Calculated maximum zone-centre phonon frequency without LO shift, density of states near the Fermi level and Fermi velocity of crystals that contain aluminium

Calculations with r2SCAN, carried out in GPAW, give the maximum zone-centre phonon frequency without LO shift, density of states near the Fermi level and Fermi velocity of the 11 crystals that contain aluminium listed below. The mean atomic mass in the table is not a result of the calculations but follows from the formula.

```
crystal  structure  max. phonon at Γ, no LO shift (cm⁻¹)  DOS within 0.2 eV of the Fermi level (states/eV per atom)  mean atomic mass (u)  mean Fermi velocity (×10⁵ m/s)
CaAlSi       P-6m2                                   457                                                      0.324                  31.7                            6.79
LiAl2Pd    Heusler                                   442                                                      0.213                  41.8                           11.23
Al3Ni         Pmmm                                   401                                                      0.382                  34.9                            7.81
VAl3        I4/mmm                                   399                                                      0.214                  33.0                            2.03
LiAlAg2     P4/mmm                                   364                                                      0.236                  62.4                           12.85
Al2Cu       P4/mmm                                   355                                                      0.266                  39.2                           10.87
Nb2AlCu       Pmmm                                   351                                                      0.578                  69.1                            4.09
Al2CoCu    Heusler                                   337                                                      0.512                  44.1                            5.53
AlSbAs2      P-4m2                                   318                                                      0.321                  74.6                            5.37
BaAlPb       P-6m2                                   279                                                      0.489                 123.8                            5.83
BaAlGa       P-6m2                                   263                                                      0.586                  78.0                            3.45
```

CaAlSi has the highest maximum zone-centre phonon frequency without LO shift in the table, 457 cm⁻¹, and BaAlGa the lowest maximum zone-centre phonon frequency without LO shift, 263 cm⁻¹. A tendency can be seen for the mean atomic mass to be lower in crystals whose maximum zone-centre phonon frequency without LO shift is higher. An exception to the tendency is found in LiAl2Pd and VAl3, where the maximum zone-centre phonon frequency without LO shift is higher for LiAl2Pd (442 cm⁻¹ versus 399 cm⁻¹) while the mean atomic mass of LiAl2Pd is higher (41.8 u versus 33.0 u).